This screening covered 10 selenium-doped crystals. Their change in volume per atom and distance to the site's neighbours were computed with MACE-MPA-0 in MACE and are collected in the table.

```
crystal    crystal structure                                                               defect  change in volume (%)  mean distance to neighbours (Å)
PdTe               NiAs type                                           Se-doped, cell of 32 atoms                -0.950                            2.770
Nb3Te                  Pm-3n                                           Se-doped, cell of 32 atoms                -0.811                            2.950
Al2InAsP2               P3m1                                           Se-doped, cell of 24 atoms                 0.247                            2.656
CdGeAs2                I-42d                                           Se-doped, cell of 32 atoms                 0.564                            2.688
ZnS                      R3m                                           Se-doped, cell of 40 atoms                 0.864                            2.442
RbCl                    Cmmm  Se-doped, −1.2% biaxial strain in the (110) plane, cell of 32 atoms                 0.868                            3.358
AlGaIn4P6               P3m1                                           Se-doped, cell of 36 atoms                 0.934                            2.636
K3Na3B2S6                P-1                                           Se-doped, cell of 28 atoms                 1.785                            2.001
In2O3                   R-3c                                           Se-doped, cell of 40 atoms                 3.299                            2.515
ZnGeO3                   R3c                                           Se-doped, cell of 40 atoms                 6.138                            2.342
```

Where the change in volume per atom is larger, the distance to the site's neighbours is usually smaller. Se-doped RbCl goes against the trend when set beside Se-doped Al2InAsP2. Its change in volume per atom is larger, 0.868 % against 0.247 %, while its distance to the site's neighbours is larger, 3.358 Å against 2.656 Å. Se-doped ZnS and Se-doped RbCl have nearly the same change in volume per atom (0.864 % and 0.868 %), but their distance to the site's neighbours differs clearly: 2.442 Å against 3.358 Å.